Overview of the calculated maximum zone-centre phonon frequency without LO shift and shear modulus of crystals that contain cadmium

Calculations with PET-OMat-S in UPET 0.3.1 were carried out for 9 crystals that contain cadmium. The resulting maximum zone-centre phonon frequency without LO shift and shear modulus are summarized in the table.

\begin{tabular}{lrrr}
\hline
crystal & structure & max. phonon at Γ, no LO shift (cm⁻¹) & shear modulus (GPa) \\
\hline
ScAlCdCu & F-43m & 279.2 & 33.7 \\
LiLaCdSb2 & Pmmm & 324.9 & 23.2 \\
Na5Cd2As3 & I4/mmm & 204.2 & 18.3 \\
Cd5Te4Se & Imm2 & 166.7 & 13.8 \\
Cd3Ni3S4 & Pm & 405.4 & 14.8 \\
CdPbAsP & Cc & 271.8 & 19.5 \\
Zn2Cd4Se3S3 & P3m1 & 299.0 & 18.6 \\
LiCdSb & P6\_3mc & 218.7 & 14.4 \\
CdCu2O3 & P6\_3mc & 480.8 & 14.2 \\
\hline
\end{tabular}

The maximum zone-centre phonon frequency without LO shift is highest for CdCu2O3 (480.8 cm⁻¹) and lowest for Cd5Te4Se (166.7 cm⁻¹). For the crystals considered here, maximum zone-centre phonon frequency without LO shift and shear modulus vary largely independently of each other.